Each row of the table is one of 14 point defects in crystals that contain bismuth. The columns give the change in volume per atom and substitution energy from PBE calculations. Quantum ESPRESSO was used for all of them.

| crystal | crystal structure | defect | change in volume (%) | substitution energy (eV) |
|---|---|---|---|---|
| NaBiO3 | R-3 | Hg-doped, cell of 30 atoms | 1.2 | 2.7 |
| Li2NbBiO6 | R3 | Mo-doped, cell of 40 atoms | 0.5 | 1.7 |
| Ca4InBi | P4mm | Sc-doped, cell of 24 atoms | -2.6 | 0.9 |
| Y2Pt2BiSb | R3m | Si-doped, cell of 24 atoms | -1.1 | 0.9 |
| Lu2AgIrBi2 | R3m | Ru-doped, cell of 24 atoms | -0.1 | 0.8 |
| CaMnBiAs | I4/mmm | Fe-doped, +3% biaxial strain in the (001) plane, cell of 40 atoms | -0.4 | 0.7 |
| GaInBi2O6 | R3 | Cd-doped, cell of 30 atoms | -2.1 | 0.5 |
| Au4PbBi | I-4m2 | Sb-doped, −0.8% biaxial strain in the (001) plane, cell of 24 atoms | -0.3 | 0.3 |
| CuAuSnBi | P3m1 | Sb-doped, cell of 36 atoms | 0.1 | 0.2 |
| GaPt6Bi | P4/mmm | Zn-doped, cell of 32 atoms | -0.3 | 0.1 |
| RuBiO3 | R3c | Cd-doped, cell of 30 atoms | -0.4 | -0.1 |
| KBiF6 | Ia-3 | Cs-doped, cell of 32 atoms | 5.5 | -0.1 |
| NbBiO4 | P2/c | Zr-doped, cell of 24 atoms | 2.4 | -0.2 |
| Rb2Sc2Bi2S | I4/mmm | Sb-doped, cell of 35 atoms | -0.4 | -0.3 |

The change in volume per atom is largest for Cs-doped KBiF6 (5.5 %). It is smallest for Sc-doped Ca4InBi (-2.6 %). There is no clear tendency linking the substitution energy to the change in volume per atom here.

We treat only neutral defects. The energies assume atoms come from or go to the pure elements.